The table below lists the change in volume per atom and density of states near the Fermi level of 8 point defects in crystals that contain carbon, calculated at the r2SCAN level with the unnamed code.

| crystal | crystal structure | defect | change in volume (%) | DOS within 0.4 eV of the Fermi level (states/eV per atom) |
|---|---|---|---|---|
| Pt2Si3Sn2C3 | P3m1 | N-doped, cell of 40 atoms | −0.437 | 0.20 |
| Si4GeSn2C5 | Cm | B-doped, cell of 36 atoms | −2.254 | 0.02 |
| Ta5NbC3 | Cm | 5% V | −0.769 | 0.28 |
| Ti3C2F | P-4m2 | P-doped, cell of 24 atoms | 2.572 | 0.62 |
| Y3SnC | Pm-3m | S-doped, cell of 35 atoms | 2.168 | 0.47 |
| Ge3C | R3m | 8.33% P | −1.099 | 0.13 |
| Ta4AlC3 | P6_3/mmc | 12.5% Hg | 0.557 | 0.26 |
| Zr3NbC2N2 | R-3m | W-doped, cell of 32 atoms | −0.691 | 0.30 |

Of the crystals listed, P-doped Ti3C2F has the largest change in volume per atom (2.572 %) and B-doped Si4GeSn2C5 the smallest (−2.254 %). On the whole, crystals with a larger change in volume per atom also have a higher density of states near the Fermi level.

This does not hold for every pair. N-doped Pt2Si3Sn2C3 has the larger change in volume per atom (−0.437 % against −0.769 % for Ta5NbC3 with 5% V), yet its density of states near the Fermi level is lower: 0.20 states/eV per atom against 0.28 states/eV per atom. Ta4AlC3 with 12.5% Hg and W-doped Zr3NbC2N2 are a further exception: Ta4AlC3 with 12.5% Hg has the larger change in volume per atom (0.557 % against −0.691 %), yet its density of states near the Fermi level, at 0.26 states/eV per atom, is lower than that of W-doped Zr3NbC2N2 at 0.30 states/eV per atom.